### Elastic constant C33 and formation energy of crystals that contain sulfur

The table lists elastic constant C33 and formation energy for 11 crystals that contain sulfur. All values were calculated with PBE+D3(BJ) in VASP 6.6.1.

```
crystal            C33 (GPa)  formation energy (eV/atom)
Bi2Sb2Te3S3 (R3m)       45.8                       -0.31
ZrTiS4 (P-3m1)          50.9                       -1.50
GaInS2 (P6_3mc)         40.1                       -0.62
BiAsTe2S (R3m)          47.4                       -0.18
Nb2TeS3 (P3m1)          69.6                       -0.97
ReSnS4 (P-6m2)          51.1                       -0.26
GaInS2 (P3m1)           38.5                       -0.62
Mo2TeSeS2 (R3m)         65.6                       -0.71
HfTeS (R3m)             39.2                       -1.08
Bi2S3 (R-3m)            41.3                       -0.47
W2Mo2SeS7 (P3m1)        66.8                       -0.92
```

Knowing the elastic constant C33 of a crystal here says little about its formation energy.